### Crystals of space group Pm-3m: mean nearest-neighbour distance, formation energy and density

The following table contains calculated values: the mean nearest-neighbour distance, formation energy and density of 6 crystals of space group Pm-3m, obtained with SevenNet-0+D3(BJ) in SevenNet 0.13.0. The mean atomic mass is included for reference. It is derived from the formula, not from the calculations.

| crystal | mean nearest-neighbour distance (Å) | mean atomic mass (u) | formation energy (eV/atom) | density (g/cm³) |
|---|---|---|---|---|
| CsRb3H4 | 3.04 | 49 | -0.26 | 2.9 |
| Cs3RbH4 | 3.12 | 61 | -0.26 | 3.4 |
| SrB6 | 1.88 | 22 | -0.51 | 3.5 |
| Ca3PbO | 2.60 | 69 | -1.67 | 5.1 |
| Ca3GeO | 2.53 | 42 | -1.70 | 3.4 |
| Ca3SnO | 2.59 | 51 | -1.78 | 3.9 |

A tendency can be seen in the table: a higher mean atomic mass mostly comes with a larger mean nearest-neighbour distance. An exception is Ca3PbO. Its mean atomic mass of 69 u exceeds the 49 u of CsRb3H4, but its mean nearest-neighbour distance, 2.60 Å, is smaller than that of CsRb3H4, 3.04 Å. Consider the series Ca3GeO 2.53 Å, Ca3SnO 2.59 Å, Ca3PbO 2.60 Å. Only one element differs from step to step, each time the next one down its group, and the mean nearest-neighbour distance becomes larger at each step. Of the crystals listed, Cs3RbH4 has the largest mean nearest-neighbour distance, 3.12 Å, and SrB6 the smallest, 1.88 Å.